Calculated shear modulus, band gap and Debye temperature for a set of crystals that contain oxygen

The table below lists the shear modulus, band gap and Debye temperature of 18 crystals that contain oxygen, calculated with PBEsol in VASP 6.6.1.

```
crystal              shear modulus (GPa)  band gap (eV)  elastic Debye temperature (K)
TlTcO4 (I4_1/a)                     8.49           2.20                            156
Ba6GeSnO2 (Fm-3m)                  27.40           0.00                            231
WSi2O6 (C222)                      17.88           0.34                            285
ThSeO (P4/nmm)                     67.10           0.59                            329
KSrCO3F (P-6m2)                    22.75           4.16                            360
CaMg2CdO4 (Cm)                     28.54           1.78                            377
Ga2InCu3O6 (C2/m)                  52.37           0.66                            422
Lu2VAsO8 (I-4m2)                   59.03           3.43                            428
ScInO3 (R3m)                       57.76           2.22                            468
ZnCdSi2O6 (R3)                     62.36           2.96                            520
TaNbO4 (Pmmm)                     102.77           0.00                            527
HfGeO4 (P2_1/c)                   112.46           2.61                            561
Al2O3 (Cmc2_1)                     43.23           4.16                            577
GeO2 (C2/m)                        88.52           2.20                            602
ScTaSi2O8 (I-4m2)                 110.99           3.66                            686
Ca2MgO3 (P-3m1)                    80.96           3.92                            693
Li7VO6 (R3)                        51.78           1.84                            708
Li2O (antifluorite)                72.54           4.86                            971
```

The shear modulus ranges from 8.49 GPa for TlTcO4 to 112.46 GPa for HfGeO4. Crystals with a higher shear modulus tend to have a higher Debye temperature as well, though not without exceptions. The rule does not hold for every pair. Although ThSeO has the higher shear modulus (67.10 GPa, compared with 43.23 GPa for Al2O3), its Debye temperature of 329 K is lower than the 577 K of Al2O3.